The table lists 11 point defects in crystals that contain germanium. For each one it gives the gap between filled and empty levels and maximum atomic spin moment. All values were calculated with revTPSS in VASP. The structures themselves were not relaxed here. That was done before, with r2SCAN.

| crystal | crystal structure | defect | gap between filled and empty levels (eV) | max. spin moment of an atom (μB) |
|---|---|---|---|---|
| Si3Ge3N8 | P-6 | N-on-Ge antisite, cell of 28 atoms | 0.481 | 0.4 |
| MnGeO3 | R-3 | Au-doped, cell of 40 atoms | 0.000 | 4.5 |
| GeO2 | P4_12_12 | Ge vacancy, cell of 23 atoms | 1.559 | 0.8 |
| K2GeF6 | P-3m1 | F interstitial, cell of 28 atoms | 2.036 | 0.6 |
| SiGe2Sn3N8 | Pm | 12.5% C | 0.286 | 0.4 |
| Si3Ge2SnN8 | Pm | Ge vacancy (site 2 of 2), cell of 27 atoms | 0.000 | 0.9 |
| ZrHfGe2O8 | I-4 | Sb-doped, cell of 24 atoms | 0.055 | 0.3 |
| Si3GeO8 | C2 | Al-doped, cell of 24 atoms | 0.065 | 0.2 |
| Mg2SiGeN4 | I-4 | Si vacancy, cell of 39 atoms | 0.642 | 0.6 |
| Si7Ge | P-4m2 | Co-doped, cell of 32 atoms | 0.000 | 0.7 |
| GeSnO4 | I-4m2 | In-doped, cell of 30 atoms | 0.000 | 0.1 |

In this set, the maximum atomic spin moment does not track the gap between filled and empty levels. The two seem unrelated.